Crystals of space group Pmm2 that contain nitrogen: formation energy, minimum direct gap and effective electron mass

We calculated the formation energy, minimum direct gap and effective electron mass of 6 crystals of space group Pmm2 that contain nitrogen. The method was PBEsol, and the program was Quantum ESPRESSO. The column for mean atomic mass needs no calculation. The formula of each crystal determines it.

| crystal | mean atomic mass (u) | formation energy (eV/atom) | minimum direct gap (eV) | electron mass (mₑ) |
|---|---|---|---|---|
| YAlIn2N4 | 50 | -0.584 | 0.39 | 0.09 |
| YSc2InN4 | 44 | -1.434 | 0.68 | 0.26 |
| YScAl2N4 | 30 | -1.495 | 0.87 | 0.34 |
| MgGa2GeN4 | 37 | -0.576 | 0.99 | 0.18 |
| Sc2AlIn3N6 | 45 | -0.758 | 1.14 | 0.14 |
| Al2GaBN4 | 24 | -1.008 | 2.93 | 0.40 |

There is an inverse tendency between effective electron mass and mean atomic mass. Crystals with a larger effective electron mass mostly show a lower mean atomic mass. The trend does not hold for YSc2InN4 and MgGa2GeN4. YSc2InN4 has a larger effective electron mass than MgGa2GeN4 (0.26 mₑ and 0.18 mₑ). Its mean atomic mass of 44 u is still higher than the 37 u of MgGa2GeN4. Of all crystals listed, Al2GaBN4 has the largest effective electron mass (0.40 mₑ). YAlIn2N4 has the smallest effective electron mass (0.09 mₑ).